Calculations with PBE in SIESTA 5.4.2 gave the minimum direct gaps of 8 crystals of space group I-42m that contain oxygen. The table shows the results. These calculations start from structures relaxed beforehand with r2SCAN. The mean atomic mass is not a calculated result. It follows from the formula.

| crystal | minimum direct gap (eV) | mean atomic mass (u) |
|---|---|---|
| CaHf2PbO6 | 3.4 | 70 |
| SrSn2PbO6 | 1.8 | 63 |
| NaLaHf2O6 | 4.0 | 61 |
| SrCaHf2O6 | 4.2 | 58 |
| SrTi2PbO6 | 1.9 | 49 |
| Rb3TaO8 | 3.3 | 47 |
| ZrAl2PbO6 | 2.8 | 45 |
| Na3TaO8 | 2.7 | 31 |

The minimum direct gap and the mean atomic mass show no clear relation in this table. The minimum direct gap ranges from 1.8 eV for SrSn2PbO6 to 4.2 eV for SrCaHf2O6.